This table collects 10 point defects in crystals that contain selenium together with their density of states near the Fermi level and change in volume per atom. The values come from calculations with rev-vdW-DF2, run in VASP 6.6.1.

```
crystal     crystal structure                      defect  DOS within 0.4 eV of the Fermi level (states/eV per atom)  change in volume (%)
ZrTi2Se3S3               P3m1                    16.7% As                                                       0.36                 -1.45
NbMoTe2Se2               P3m1  Fe-doped, cell of 24 atoms                                                       0.59                 -0.86
NbWSe3S                  P3m1                    4.17% As                                                       0.51                 -0.21
VWSe2S2                  P3m1                     12.5% P                                                       0.35                  0.03
PtSnSe4                  P2/m  Zr-doped, cell of 24 atoms                                                       0.19                  0.43
Pt3TeSe5                 P3m1  Al-doped, cell of 36 atoms                                                       0.26                  0.48
PtSe2               CdI2 type  Ga-doped, cell of 27 atoms                                                       0.28                  1.05
TaWMo2Se8               P-6m2  Hf-doped, cell of 36 atoms                                                       0.37                  1.16
NbWSe4                  P-6m2                    6.25% Bi                                                       0.36                  1.53
NbPt2Se6                P-3m1                    12.5% Bi                                                       0.39                  3.09
```

For this set of crystals, there is no clear link between the change in volume per atom and the density of states near the Fermi level. The largest change in volume per atom belongs to NbPt2Se6 with 12.5% Bi (3.09 %), and the smallest to ZrTi2Se3S3 with 16.7% As (-1.45 %). We can split the table into two groups: 3 crystals that contain sulfur, with a mean change in volume per atom of -0.54 %, and the rest, with a mean of 0.98 %.